For 6 point defects in crystals that contain silicon, the maximum atomic spin moment and maximum gap near the Fermi level were calculated with PBE+D3 using VASP. The results are tabulated below. The calculations used structures relaxed beforehand with PBE.

| crystal | crystal structure | defect | max. spin moment of an atom (μB) | max. gap near the Fermi level (eV) |
|---|---|---|---|---|
| Si2GeO6 | C2 | Al-doped, cell of 36 atoms | 0.15 | 4.4 |
| Si5GeN8 | I-4 | N interstitial, cell of 29 atoms | 0.28 | 1.3 |
| SiC | P6_3mc | C interstitial, cell of 73 atoms | 0.34 | 0.9 |
| Si3N4 | I-43d | 6.25% C | 0.35 | 2.4 |
| SiO2 | I-42d | middle pair of N dopants, cell of 24 atoms | 0.55 | 3.9 |
| Si3Ge3N8 | Pm | Ge vacancy (site 2 of 3), cell of 41 atoms | 0.72 | 2.4 |

Across the entries, the maximum gap near the Fermi level and the maximum atomic spin moment varied without a clear pattern between them. Across the table, the maximum atomic spin moment ranged from 0.15 μB for Al-doped Si2GeO6 to 0.72 μB for the Ge vacancy in Si3Ge3N8.